**Calculated volume per atom and density for crystals of three elements**

For 11 crystals of three elements, the volume per atom and density were calculated with PBEsol using VASP 6.6.1, and the results are given below. The mean atomic mass required no calculation. It was determined from the formula of each crystal.

```
crystal           volume per atom (Å³)  mean atomic mass (u)  density (g/cm³)
Li3TaO4 (I4/mmm)                  8.87                    33             6.22
Ti5SnN6 (C2/m)                    9.87                    37             6.20
B4As3N (Pmm2)                    11.50                    35             5.09
ZrTaC2 (Pmm2)                    11.76                    74            10.46
Zn3GeO4 (Cm)                     12.73                    42             5.43
In5Ni6Cu (Pmm2)                  16.12                    82             8.50
YPt2Mo (Amm2)                    17.57                   144            13.58
Sc2CuS4 (I4/mmm)                 18.11                    40             3.69
Mg3Au8Pd (P-4m2)                 18.57                   146            13.08
HgGe4S5 (I4/mmm)                 19.41                    65             5.57
Rb2Pt3S4 (Fmmm)                  24.68                    98             6.61
```

- As a tendency, the volume per atom was larger for crystals with a higher mean atomic mass.
- One exception was ZrTaC2: its mean atomic mass was higher than that of Sc2CuS4 (74 u against 40 u), yet its volume per atom was smaller (11.76 Å³ against 18.11 Å³).
- The mean volume per atom was 20.73 Å³ for the 3 crystals that contain sulfur, and 13.37 Å³ for the rest.
- The largest volume per atom was found for Rb2Pt3S4, at 24.68 Å³. The smallest volume per atom belonged to Li3TaO4, at 8.87 Å³.